Using SevenNet-l3i5+D3(BJ) in SevenNet, we calculated the defect formation energy, maximum shift of a host atom and outward shift of the neighbours of 8 selenium vacancies in crystals that contain selenium, which the table below summarizes.

<table>
<tr><th>crystal</th><th>crystal structure</th><th>defect</th><th>defect formation energy (eV)</th><th>max. shift of a host atom (Å)</th><th>mean outward shift of neighbours (Å)</th></tr>
<tr><td>Se</td><td>P3_121</td><td>Se vacancy, −0.8% biaxial strain in the (0001) plane, cell of 26 atoms</td><td>0.85</td><td>0.7</td><td>-0.621</td></tr>
<tr><td>Zn6TeSe4S</td><td>P3m1</td><td>Se vacancy (site 3 of 4), cell of 35 atoms</td><td>3.82</td><td>0.8</td><td>-0.382</td></tr>
<tr><td>GeAsSe</td><td>–</td><td>Se vacancy, sheet, cell of 23 atoms</td><td>0.93</td><td>0.4</td><td>-0.289</td></tr>
<tr><td>GaIn3TeSe3</td><td>P3m1</td><td>Se vacancy (site 1 of 3), cell of 31 atoms</td><td>1.93</td><td>0.3</td><td>-0.266</td></tr>
<tr><td>WMoTeSe3</td><td>P3m1</td><td>Se vacancy (site 6 of 6), cell of 35 atoms</td><td>3.00</td><td>0.2</td><td>-0.043</td></tr>
<tr><td>SiSe2</td><td>Ibam</td><td>Se vacancy, cell of 47 atoms</td><td>1.66</td><td>0.3</td><td>-0.042</td></tr>
<tr><td>Ga4TeSe2S</td><td>P3m1</td><td>Se vacancy (site 1 of 2), cell of 31 atoms</td><td>2.52</td><td>0.2</td><td>0.149</td></tr>
<tr><td>Hf4TiSe10</td><td>P-3m1</td><td>Se vacancy (site 4 of 5), cell of 59 atoms</td><td>2.41</td><td>0.3</td><td>0.261</td></tr>
</table>

Where the outward shift of the neighbours is larger, the maximum shift of a host atom is usually smaller. The Se vacancy in Hf4TiSe10 departs from this trend. Its outward shift of the neighbours is larger than that of the Se vacancy in WMoTeSe3 (0.261 Å against -0.043 Å), yet its maximum shift of a host atom is larger (0.3 Å against 0.2 Å). The largest outward shift of the neighbours in the set belongs to the Se vacancy in Hf4TiSe10, at 0.261 Å, while the Se vacancy in Se has the smallest outward shift of the neighbours, at -0.621 Å.